## Computed longitudinal speed of sound and mean nearest-neighbour distance of crystals of two elements

For 11 crystals of two elements, the longitudinal speed of sound and mean nearest-neighbour distance listed in the table are results of calculations carried out with GPAW at the PBEsol level. The mean atomic mass requires no calculation, since it is fixed by the formula of each crystal.

```
crystal    structure  longitudinal speed of sound (km/s)  mean nearest-neighbour distance (Å)  mean atomic mass (u)
NaSn3     Cu3Au type                                 3.1                                 3.30                  94.8
Mo3Ge          Pm-3n                                 6.5                                 2.53                  90.1
InSe            Pnnm                                 3.1                                 2.64                  96.9
FeSe2           Pnnm                                 6.1                                 2.33                  71.3
CoSi           P2_13                                 7.8                                 2.30                  43.5
Ge3N4          Fd-3m                                 8.6                                 1.93                  39.1
ZrAg          P4/nmm                                 4.8                                 2.88                  99.5
MnTe           I-4m2                                 3.2                                 2.65                  91.3
CdS      zinc blende                                 4.2                                 2.52                  72.2
SrPb2      CdI2 type                                 2.5                                 3.16                 167.3
Nb3Si          Pm-3n                                 6.3                                 2.60                  76.7
```

The data suggest that the longitudinal speed of sound is generally lower in crystals whose mean nearest-neighbour distance is larger. One pair that goes against it is Mo3Ge and FeSe2. Although Mo3Ge has the larger mean nearest-neighbour distance, 2.53 Å compared with 2.33 Å, its longitudinal speed of sound of 6.5 km/s is higher than the 6.1 km/s of FeSe2.

With almost matching mean nearest-neighbour distances of 2.64 Å and 2.60 Å, InSe and Nb3Si nonetheless differ distinctly in longitudinal speed of sound (3.1 km/s versus 6.3 km/s). SrPb2 has the lowest longitudinal speed of sound in the table, 2.5 km/s, whereas that of Ge3N4, 8.6 km/s, is the highest.